Crystals that contain hydrogen: shear moduli

For 11 crystals that contain hydrogen, the shear moduli were calculated with r2SCAN+D3(BJ) using GPAW, and the results are collected in the table below. Unlike the other columns, the mean atomic mass is taken from the formula rather than from the calculations.

| crystal | structure | mean atomic mass (u) | shear modulus (GPa) |
|---|---|---|---|
| NaH | rock salt | 12 | 23.5 |
| KNa3H4 | Pm-3m | 14 | 18.2 |
| Na4H3F | Pm-3m | 14 | 26.0 |
| KNaH2 | P4/mmm | 16 | 15.3 |
| Na2HF | P4/mmm | 16 | 29.6 |
| HS | P4_12_12 | 17 | 4.1 |
| K3NaH4 | Pm-3m | 18 | 13.2 |
| Na4HF3 | Pm-3m | 19 | 33.0 |
| KH | rock salt | 20 | 11.7 |
| Ca2H2BrCl | P4mm | 33 | 26.4 |
| HSe | P4_12_12 | 40 | 5.3 |

No clear relationship between the shear modulus and the mean atomic mass emerges from this table. The 3 crystals that contain fluorine have a mean shear modulus of 29.5 GPa, against 14.7 GPa for the rest. Na4H3F and Ca2H2BrCl are practically level in shear modulus, with 26.0 GPa and 26.4 GPa, yet their mean atomic mass differs clearly, being 14 u for the former and 33 u for the latter.